Maximum zone-centre phonon frequency without LO shift and minimum optical phonon frequency computed for crystals that contain tantalum

I calculated the maximum zone-centre phonon frequency without LO shift and minimum optical phonon frequency of 9 crystals that contain tantalum with SevenNet-l3i5, using SevenNet 0.13.0, and the values are collected in the table below.

| crystal | max. phonon at Γ, no LO shift (cm⁻¹) | min. optical phonon at Γ (cm⁻¹) |
|---|---|---|
| TaPb2BiO6 (Fm-3m) | 785.1 | -203 |
| Ta2NbVO10 (Pm) | 923.9 | -156 |
| Na3Ta2NbO9 (P-3m1) | 903.8 | -108 |
| Ta2PbBi2O9 (I4/mmm) | 749.0 | -78 |
| HfTaW4 (F-43m) | 249.0 | 81 |
| TaAl2Cu (P4/mmm) | 366.0 | 82 |
| TaWSi3Ge (P4mm) | 428.9 | 96 |
| Ta2AsP (P-6m2) | 341.9 | 122 |
| Ta2Ni (antifluorite) | 174.3 | 139 |

The minimum optical phonon frequency ranges from -203 cm⁻¹ for TaPb2BiO6 up to 139 cm⁻¹ for Ta2Ni. Where the maximum zone-centre phonon frequency without LO shift is higher, the minimum optical phonon frequency is mostly lower.

I'd point out TaWSi3Ge and HfTaW4 as a counterexample. TaWSi3Ge has a maximum zone-centre phonon frequency without LO shift of 428.9 cm⁻¹ and HfTaW4 one of 249.0 cm⁻¹, while their minimum optical phonon frequencies are 96 cm⁻¹ and 81 cm⁻¹, so the minimum optical phonon frequency of TaWSi3Ge is higher. For the 4 crystals that contain oxygen I get a mean minimum optical phonon frequency of -136 cm⁻¹, against 104 cm⁻¹ for all the others. If you see a negative frequency in the table, please read it as an imaginary one. I take that as a sign that the structure is not stable in this form.